## Calculated density, volume per atom and density of states near the Fermi level of crystals that contain nitrogen

Ran 14 crystals that contain nitrogen in VASP with SCAN. The table lists the resulting density, volume per atom and density of states near the Fermi level. Not computed: mean atomic mass. It is fixed by the formula.

```
crystal      structure  density (g/cm³)  volume per atom (Å³)  DOS within 0.2 eV of the Fermi level (states/eV per atom)  mean atomic mass (u)
TaNbN2            Pmm2            11.66                10.745                                                       0.04                  75.5
GaInSb2N4           Pm             6.07                16.560                                                       0.06                  60.5
In2AsN           P-4m2             6.24                21.190                                                       0.09                  79.6
In2PN             P3m1             5.63                20.232                                                       0.10                  68.7
AlGaAsN           P3m1             4.66                16.537                                                       0.11                  46.4
TiN                R3m             5.35                 9.600                                                       0.17                  30.9
TiNbRuN3          P3m1             7.74                10.149                                                       0.31                  47.3
TaNbCN            P3m1            11.55                10.780                                                       0.38                  75.0
CrMo3CN3            Pm             8.49                 9.625                                                       0.53                  49.2
TiTa2N          P4/nmm            12.67                13.889                                                       0.56                 105.9
WN            wurtzite            14.16                11.600                                                       0.64                  98.9
ZnN        zinc blende             5.69                11.580                                                       0.74                  39.7
TiVN2             Pmm2             5.78                 9.105                                                       0.76                  31.7
V2N             rutile             6.08                10.545                                                       0.85                  38.6
```

The density of WN is the highest here, 14.16 g/cm³. That of AlGaAsN is the lowest, 4.66 g/cm³. Crystals with a higher density mostly have a higher mean atomic mass too. Not without exceptions.

V2N and In2PN go against this. Density: 6.08 g/cm³ for V2N, 5.63 g/cm³ for In2PN. Mean atomic mass: 38.6 u for V2N, 68.7 u for In2PN. So V2N has the higher density but the lower mean atomic mass. Volume per atom: 20.232 Å³ for In2PN, 10.545 Å³ for V2N. Density is mean atomic mass over volume per atom. So In2PN is less dense than V2N, although its atoms are heavier.